**Table of mean nearest-neighbour distance and density for crystals of space group P4/mmm**

For 11 crystals of space group P4/mmm, we calculated the mean nearest-neighbour distance and density with PBEsol in GPAW, and the results are gathered in the table below. The mean atomic mass is simply worked out from the formula, so it is not a result of the calculations.

```
crystal	mean nearest-neighbour distance (Å)	density (g/cm³)	mean atomic mass (u)
TiZnCo6C2	1.998	8.022	49.1
KCu4Se3	2.542	5.839	66.3
BaSrSeO	2.922	4.990	80.0
In2AsN	2.614	7.372	79.6
Fe5CoNiPt	2.486	10.492	74.0
Sc6SnB2Sb	2.482	4.567	53.2
TaNbFe6	2.569	10.509	76.1
CoPtSi2	2.470	10.444	77.5
Cr2MoO9	1.813	3.884	28.7
LiAuCl2	2.810	6.449	68.7
Al3Cu2Ir	2.569	8.438	66.7
```

There is a general tendency for the mean nearest-neighbour distance to be larger in crystals whose mean atomic mass is higher. An exception appears with CoPtSi2 and Al3Cu2Ir. The mean nearest-neighbour distance of CoPtSi2 is smaller (2.470 Å, against 2.569 Å for Al3Cu2Ir), even though CoPtSi2 has the higher mean atomic mass (77.5 u, against 66.7 u). Among these crystals, BaSrSeO has the largest mean nearest-neighbour distance, at 2.922 Å, and Cr2MoO9 the smallest mean nearest-neighbour distance, at 1.813 Å.